Below you'll find 10 crystals of space group Imm2 that contain oxygen with their mean nearest-neighbour distance, minimum optical phonon frequency, bulk modulus and Young's modulus. These are calculated values. The method was rigid-ion Morse, run in LAMMPS.

```
crystal    mean nearest-neighbour distance (Å)  min. optical phonon at Γ (cm⁻¹)  bulk modulus (GPa)  Young's modulus (GPa)
Mg4Zn3O7                                 2.095                           114.64                 177                    265
CaMgTi2O6                                1.998                            81.65                 186                    246
SrCaSn2O6                                2.124                            56.32                 158                    216
SiGe2SnO8                                1.871                           117.68                 263                    205
SrSc2TiO6                                1.999                           130.16                 137                    159
Mg3Zn4O7                                 1.967                            50.54                 138                     95
MgCo2O3                                  1.983                           129.47                 119                     88
Mg2Co3O5                                 1.984                            75.11                 120                     87
CaZn6O7                                  1.982                            53.89                 133                     80
Si3Ge2O10                                1.630                            38.55                  64                     68
```

- Crystals with a higher bulk modulus mostly have a higher Young's modulus as well. It is a tendency, not a strict rule.
- SiGe2SnO8 is one case that doesn't fit. Its bulk modulus of 263 GPa is higher than the 177 GPa of Mg4Zn3O7. Its Young's modulus of 205 GPa is lower than the 265 GPa of Mg4Zn3O7.
- SiGe2SnO8 has the highest bulk modulus in the table, at 263 GPa. Si3Ge2O10 has the lowest, at 64 GPa.